For 9 point defects in crystals that contain sodium we compute the maximum shift of a host atom, outward shift of the neighbours and defect formation energy with MACE-MPA-0, using MACE, and collect the results in the table below.

```
crystal     crystal structure                                               defect  max. shift of a host atom (Å)  mean outward shift of neighbours (Å)  defect formation energy (eV)
NaLiNb2O6                  R3                  Li-on-Na antisite, cell of 40 atoms                           0.15                                -0.088                          -0.2
Na3BN2                 P2_1/c          Na vacancy (11-fold site), cell of 23 atoms                           0.25                                 0.048                           0.5
Na3Sb                P6_3/mmc                         Sb vacancy, cell of 23 atoms                           0.42                                 0.088                           0.5
NaLiO                P6_3/mmc                         Na vacancy, cell of 23 atoms                           0.25                                -0.014                           1.2
Na3InO2                  Pmmm  O vacancy (next to 2 In and 4 Na), cell of 23 atoms                           0.11                                 0.080                           1.9
NaSbO2                   C2/c                          O vacancy, cell of 31 atoms                           0.33                                -0.048                           4.1
NaInO2                   R-3m                          O vacancy, cell of 27 atoms                           0.12                                 0.049                           4.9
NaTi2BiO6                  R3                         Bi vacancy, cell of 39 atoms                           0.37                                 0.127                           5.0
Ba2NaTa3O9              P-3m1            O vacancy (5-fold site), cell of 29 atoms                           0.31                                -0.182                           6.0
```

Among these crystals, the Bi vacancy in NaTi2BiO6 has the largest outward shift of the neighbours, 0.127 Å, and the O vacancy in Ba2NaTa3O9 the smallest, -0.182 Å. Across the table, the maximum shift of a host atom and the outward shift of the neighbours vary without a recognizable pattern. All defects here carry no charge. Their energies assume that atoms are exchanged with the pure elements.